The table gives maximum shift of a host atom and defect formation energy for 16 point defects in crystals that contain aluminium, calculated with MACE-MPA-0 in MACE.

| crystal | crystal structure | defect | max. shift of a host atom (Å) | defect formation energy (eV) |
|---|---|---|---|---|
| TiAlNi2 | Heusler | Al vacancy, cell of 31 atoms | 0.04 | 3.09 |
| Al2GaAs3 | P3m1 | As-on-Ga antisite, cell of 24 atoms | 0.06 | 1.57 |
| AlP | zinc blende | P-on-Al antisite, cell of 54 atoms | 0.06 | 1.55 |
| TiAlGa | I4_1md | Ti-on-Al antisite (next to 2 Al, 6 Ga and 4 Ti), cell of 24 atoms | 0.07 | 0.29 |
| Al2NiRu | P4/mmm | Ni-on-Al antisite, cell of 32 atoms | 0.08 | 1.77 |
| Ta2NbAl12W | Pmmm | Al vacancy (site 6 of 6), cell of 31 atoms | 0.11 | 2.11 |
| Al | hcp | O interstitial, cell of 37 atoms | 0.17 | −3.92 |
| ScAlO3 | R3c | H interstitial, cell of 71 atoms | 0.18 | 0.35 |
| VAlC2 | R3m | Al interstitial, cell of 29 atoms | 0.18 | −0.62 |
| YAlO3 | Pnma | Al vacancy, cell of 39 atoms | 0.19 | 11.64 |
| AlGaInN3 | Pmm2 | In vacancy (site 2 of 2), cell of 23 atoms | 0.22 | 5.85 |
| YScAlN3 | Pm | Al vacancy (6-fold site), cell of 23 atoms | 0.31 | 6.75 |
| Al2AsP | Cm | As vacancy (site 3 of 3), cell of 47 atoms | 0.38 | 3.34 |
| Al3As2P | P3m1 | O interstitial, cell of 37 atoms | 0.47 | −2.18 |
| AlIn2N3 | P3m1 | O interstitial, cell of 25 atoms | 0.61 | −0.57 |
| Al5GaSb6 | Cm | Sb vacancy (site 2 of 6), cell of 35 atoms | 0.69 | 3.05 |

The Al vacancy in YAlO3 has the highest defect formation energy in the table, at 11.64 eV, and the O interstitial in Al the lowest, at −3.92 eV. Knowing the defect formation energy of a crystal in this table says little about its maximum shift of a host atom. For the Al vacancy in TiAlNi2 and the Sb vacancy in Al5GaSb6 the defect formation energy is nearly equal, 3.09 eV against 3.05 eV, whilst the maximum shift of a host atom is 0.04 Å against 0.69 Å. Each defect is neutral, and its energy assumes that atoms come from or go to the pure elements.